Consider the 7 crystals of space group P-4m2 in the table below, whose lattice parameter c and elastic constant C11 have been obtained from CHGNet 0.3.0 calculations run in the chgnet package.

```
crystal	c (Å)	C11 (GPa)
MgHgSe2	6.255	55.43
GaAlSb2	6.191	50.43
Cd2SeS	6.031	54.93
Mg2SeS	5.828	61.55
GaAlAs2	5.725	63.94
Zn2SeS	5.575	58.04
GaAlP2	5.505	102.68
```

The elastic constant C11 ranges from 50.43 GPa for GaAlSb2 up to 102.68 GPa for GaAlP2. If we order the crystals by lattice parameter c, the elastic constant C11 mostly decreases along the list, so a larger lattice parameter c tends to come with a lower elastic constant C11. A case that runs against it is MgHgSe2, whose lattice parameter c of 6.255 Å exceeds the 6.191 Å of GaAlSb2, while its elastic constant C11 of 55.43 GPa is higher than the value for GaAlSb2, 50.43 GPa.